## A comparison of density of states near the Fermi level, formation energy, volume per atom and density in crystals of space group P2/m

For this report, 18 crystals of space group P2/m were studied. Their density of states near the Fermi level, formation energy, volume per atom and density, as calculated with LDA in SIESTA, are shown in the table.

```
crystal     DOS within 0.2 eV of the Fermi level (states/eV per atom)  formation energy (eV/atom)  volume per atom (Å³)  density (g/cm³)
BaSrSi4                                                         0.269                     -0.4884                 23.29             4.01
ZrMoCl4                                                         0.311                     -1.5451                 18.82             4.84
MnGaSe2Cl                                                       0.294                     -0.3459                 21.14             5.00
MnGaSe2I                                                        0.417                     -0.1952                 24.42             5.57
MoSnSe4                                                         0.522                     -0.3512                 22.59             6.50
PtMoS4                                                          0.548                     -0.5946                 17.26             6.72
Li3PtSn4                                                        0.373                     -0.2829                 20.45             7.01
NbVC                                                            0.411                     -0.5211                 12.01             7.18
HfTiTe2Se2                                                      0.287                     -1.0283                 24.33             7.27
WGeSe4                                                          0.372                     -0.2398                 21.65             7.32
TaBiSe4                                                         0.168                     -0.4992                 24.29             8.04
NbMo3N4                                                         0.469                     -1.2393                  9.87             9.19
PtWSe4                                                          0.538                     -0.1549                 20.75             9.26
FeCo2Ni                                                         1.043                     -0.0006                 10.19             9.47
CoNi2Cu                                                         1.313                      0.0846                 10.20             9.76
Nb3W                                                            1.016                     -0.0295                 16.67            11.52
WMo3                                                            0.571                     -0.0073                 15.24            12.85
CoNi2Pt                                                         1.363                      0.0058                 11.39            13.53
```

As a rough trend, the density is higher for crystals whose density of states near the Fermi level is higher. An exception is MnGaSe2I: its density of states near the Fermi level is higher than that of TaBiSe4 (0.417 states/eV per atom against 0.168 states/eV per atom), yet its density is lower (5.57 g/cm³ against 8.04 g/cm³). Looking at the density, the two ends of the range are CoNi2Pt with 13.53 g/cm³ and BaSrSi4 with 4.01 g/cm³.